Computed Young's modulus, bulk modulus, Poisson's ratio and elastic constant C11 for crystals that contain antimony

Here are 8 crystals that contain antimony. We calculated their Young's modulus, bulk modulus, Poisson's ratio and elastic constant C11 with PET-OMAD-S, using UPET.

```json
[
  {"crystal": "SrCd2Sb2", "structure": "P-3m1", "Young's modulus (GPa)": 42.82, "bulk modulus (GPa)": 41.0, "Poisson's ratio": 0.33, "C11 (GPa)": 78},
  {"crystal": "CaCd2Sb2", "structure": "P-3m1", "Young's modulus (GPa)": 48.13, "bulk modulus (GPa)": 43.7, "Poisson's ratio": 0.32, "C11 (GPa)": 82},
  {"crystal": "GaIn3Sb2As2", "structure": "P-4m2", "Young's modulus (GPa)": 60.75, "bulk modulus (GPa)": 48.1, "Poisson's ratio": 0.29, "C11 (GPa)": 85},
  {"crystal": "Zn3Sb", "structure": "Cu3Au type", "Young's modulus (GPa)": 9.52, "bulk modulus (GPa)": 84.7, "Poisson's ratio": 0.48, "C11 (GPa)": 97},
  {"crystal": "Al4SbP2N", "structure": "P-4m2", "Young's modulus (GPa)": 94.63, "bulk modulus (GPa)": 88.9, "Poisson's ratio": 0.32, "C11 (GPa)": 131},
  {"crystal": "Sb4C3", "structure": "R-3m", "Young's modulus (GPa)": 84.43, "bulk modulus (GPa)": 55.8, "Poisson's ratio": 0.25, "C11 (GPa)": 145},
  {"crystal": "InNiSb", "structure": "half-Heusler", "Young's modulus (GPa)": 77.38, "bulk modulus (GPa)": 89.3, "Poisson's ratio": 0.36, "C11 (GPa)": 146},
  {"crystal": "AlBSbP", "structure": "P3m1", "Young's modulus (GPa)": 123.39, "bulk modulus (GPa)": 87.2, "Poisson's ratio": 0.26, "C11 (GPa)": 162}
]
```

Now compare the elastic constant C11 with the bulk modulus. A higher elastic constant C11 mostly comes with a higher bulk modulus. The trend isn't perfect. Compare Sb4C3 with Zn3Sb. Elastic constant C11: 145 GPa and 97 GPa. Bulk modulus: 55.8 GPa and 84.7 GPa. So Sb4C3 has the higher elastic constant C11, but its bulk modulus is lower. The elastic constant C11 of Sb4C3 is 145 GPa. For InNiSb it's 146 GPa. Almost the same. But the bulk modulus is 55.8 GPa for one and 89.3 GPa for the other.